On the substitution energy, distance to the site's neighbours and change in volume per atom of point defects in crystals that contain lutetium

Calculations with PET-OMAD-S in UPET yield the substitution energy, distance to the site's neighbours and change in volume per atom for 11 point defects in crystals that contain lutetium. These values make up the table.

```
crystal   crystal structure                                                             defect  substitution energy (eV)  mean distance to neighbours (Å)  change in volume (%)
LuH2               fluorite                                         Ta-doped, cell of 24 atoms                       1.4                           1.9718                 -6.43
LuInAu2             Heusler                                         Ag-doped, cell of 32 atoms                       0.6                           2.9392                 -0.61
LuZnInNi              F-43m                                         Cu-doped, cell of 32 atoms                      -0.1                           2.7694                 -0.51
LuOs3B2              P6/mmm                                         Ru-doped, cell of 36 atoms                      -0.4                           2.1646                 -0.14
LuNiBi                I-4m2  Pb-doped, −1% biaxial strain in the (001) plane, cell of 24 atoms                       0.4                           2.7310                 -0.07
LuSe              rock salt                                          Y-doped, cell of 32 atoms                      -0.6                           2.8350                  0.31
Lu2Zn17                R-3m                                         Ga-doped, cell of 38 atoms                       0.2                           2.6093                  0.42
LuCu5                 F-43m                                         Zn-doped, cell of 24 atoms                      -0.3                           2.4437                  0.60
Lu8Te                 P-62m                                         La-doped, cell of 27 atoms                      -0.1                           3.4777                  1.22
NaLuS2                 R-3m                                          K-doped, cell of 28 atoms                       0.1                           2.9655                  2.09
LuAl2           cubic Laves                                         Sr-doped, cell of 24 atoms                       1.1                           3.2851                  2.39
```

Within this set, knowing the substitution energy of a crystal says little about its change in volume per atom. The substitution energy is highest for Ta-doped LuH2 (1.4 eV). It is lowest for Y-doped LuSe (-0.6 eV).

The defects are taken as neutral. Any atom added or removed is exchanged with its pure element.